We calculated the mean nearest-neighbour distance and band gap of 9 crystals of space group P6_3/mmc that contain oxygen. The method was r2SCAN+rVV10, and the runs were done in VASP. Calculations like these do not tell us whether all of these crystals can be made. Some of them exist only on paper.

| crystal | mean nearest-neighbour distance (Å) | band gap (eV) |
|---|---|---|
| LaLuO3 | 2.222 | 3.60 |
| LuYO3 | 2.180 | 3.57 |
| LuGaO3 | 2.100 | 1.52 |
| WO2 | 2.037 | 1.18 |
| CuO | 1.836 | 0.00 |
| LiO | 1.782 | 2.74 |
| RbMgBO3 | 1.743 | 4.99 |
| KMgBO3 | 1.717 | 4.99 |
| MgAgBO3 | 1.694 | 1.22 |

Look at the 3 crystals that contain boron. On average their band gap is 3.73 eV. For the rest it is 2.10 eV. Now compare the band gap with the mean nearest-neighbour distance. In this table there is no clear relation between them.